We computed the minimum direct gap and bulk modulus of 13 crystals that contain selenium at the vdW-DF-cx level in SIESTA, and the table gathers the values.

```
crystal,structure,minimum direct gap (eV),bulk modulus (GPa)
OsSnSe,Pmn2_1,0.81,128.67
Al3CuP2Se2,P-4m2,0.97,75.76
ZnPbSeS,R3m,1.53,70.78
ZnSe,zinc blende,1.46,68.11
MgZn4Se2S3,R3m,1.75,62.55
Pb2SeS,R-3m,0.45,54.40
MgZnSe2,P3m1,1.75,51.35
AlCdSbSe,R3m,0.53,51.27
MgSe,wurtzite,2.69,45.48
MgSe,zinc blende,2.70,45.13
SnSeS,P2/m,0.73,39.24
HfSe2,CdI2 type,1.35,37.97
Ga3InTe2Se2,P3m1,0.35,26.41
```

The bulk modulus and the minimum direct gap vary largely independently of each other across the table. OsSnSe has the highest bulk modulus in the table, at 128.67 GPa, and Ga3InTe2Se2 has the lowest bulk modulus, at 26.41 GPa. Although their bulk modulus is nearly identical, 51.35 GPa for MgZnSe2 and 51.27 GPa for AlCdSbSe, the two differ clearly in minimum direct gap, with 1.75 eV and 0.53 eV. These results say nothing about whether every crystal here can be made. Some are known only from calculations.